Using r2SCAN+rVV10 in the unnamed plane-wave code, we obtain the density of states near the Fermi level and net spin moment per atom of 7 films that contain iron. The table below lists the results. For the structures, we rely on a prior relaxation with PBEsol.

| crystal | crystal structure | film | DOS within 0.2 eV of the Fermi level (states/eV per atom) | net moment per atom (μB) |
|---|---|---|---|---|
| LaFeSi(100) | P4/nmm | 4.0 Å | 0.5 | 0.342 |
| ThFe2SiC(100) | Cmcm | 7.7 Å | 0.6 | 0.390 |
| FeMoSi2(100) | P2_1 | 9.3 Å | 0.6 | 0.522 |
| Fe2O3(0001) | R-3c | 6.6 Å | 0.5 | 1.255 |
| FeNi2(110) | I4/mmm | 7.0 Å | 0.9 | 1.475 |
| FeNi(110) | P4/mmm | 8.7 Å | 0.7 | 1.803 |
| GaFe3(111) | Cu3Au type | 6.2 Å | 0.7 | 1.920 |

GaFe3(111) has the largest net spin moment per atom in the table, 1.920 μB, and LaFeSi(100) has the smallest, 0.342 μB. Where the density of states near the Fermi level is higher, the net spin moment per atom is mostly larger too. Compared with Fe2O3(0001), ThFe2SiC(100) has a higher density of states near the Fermi level, 0.6 states/eV per atom against 0.5 states/eV per atom, but a net spin moment per atom that is smaller, 0.390 μB against 1.255 μB. Of the crystals in the table, 3 contain silicon. Their mean net spin moment per atom is 0.418 μB, that of the others 1.613 μB.